Calculated band gaps for crystals of space group Cm

FLEUR calculations at the PBEsol level provide the band gaps listed here for 8 crystals of space group Cm. Structures used here come from an earlier relaxation with r2SCAN. No calculation is involved in the mean atomic mass, which is taken from the formula.

| crystal | mean atomic mass (u) | band gap (eV) |
|---|---|---|
| Hf8C3N3 | 107.57 | 0.000 |
| Nb2W2Mo | 129.89 | 0.000 |
| Ge2BiSbTe5 | 123.78 | 0.147 |
| Al2AsP | 39.96 | 1.322 |
| HfTi3O8 | 37.51 | 2.241 |
| Ga2AsP | 61.34 | 0.897 |
| WMo2N3 | 69.63 | 0.000 |
| In2AsP | 83.88 | 0.000 |

Down the group, with all else equal, the band gap falls step by step: Al2AsP 1.322 eV, Ga2AsP 0.897 eV, In2AsP 0.000 eV. Band gap and mean atomic mass tend to move in opposite directions here: a higher mean atomic mass mostly comes with a smaller band gap. Against the tendency, Ge2BiSbTe5 has a higher mean atomic mass than WMo2N3 (123.78 u against 69.63 u) and still a band gap that is larger, 0.147 eV against 0.000 eV. With PBEsol, calculated band gaps usually come out smaller than measured values.